Films with (100) faces: calculated density of states near the Fermi level and surface energy

Each of the 17 films with (100) faces in the table was calculated with PBE in Quantum ESPRESSO, and the columns give the resulting density of states near the Fermi level and surface energy.

```
crystal          crystal structure    film  DOS within 0.2 eV of the Fermi level (states/eV per atom)  surface energy (J/m²)
NbMo(100)                     Cmmm   4.8 Å                                                      1.493                   2.96
TiCu(100)                   P4/nmm   7.8 Å                                                      0.985                   2.03
MnFeNi2(100)                 I-4m2   7.1 Å                                                      0.983                   2.11
TiNiSi(100)                   Pnma   6.2 Å                                                      0.831                   2.61
TiNbP2(100)                   Imm2   9.9 Å                                                      0.828                   2.36
Ti5C2N3(100)                  C2/m   4.4 Å                                                      0.765                   4.03
ScTaRu2Si2(100)             Pmn2_1   8.0 Å                                                      0.752                   2.38
W3Mo2(100)                    C2/m  19.5 Å                                                      0.687                   3.43
PdIrGe(100)                 P4/nmm   9.7 Å                                                      0.619                   1.35
CoNiSi2(100)                  P2_1   8.9 Å                                                      0.599                   1.95
WGe2(100)                   I4/mmm  10.0 Å                                                      0.596                   1.87
NbReSi4(100)                  C2/m   7.9 Å                                                      0.576                   1.90
SnSb(100)                    I-4m2  15.1 Å                                                      0.514                   0.28
Ni2SiGe(100)                Pmn2_1   8.5 Å                                                      0.486                   1.60
HfWO4(100)                    Cmmm  10.2 Å                                                      0.461                   0.95
Ti4NbN5(100)                  I4/m  13.5 Å                                                      0.447                   1.71
NiIrSi2(100)                Pmn2_1   5.2 Å                                                      0.444                   1.91
```

As a tendency, the surface energy grows with the density of states near the Fermi level across these crystals. Against this tendency, TiCu(100) combines a higher density of states near the Fermi level than W3Mo2(100) (0.985 states/eV per atom against 0.687 states/eV per atom) with a surface energy that is lower (2.03 J/m² against 3.43 J/m²).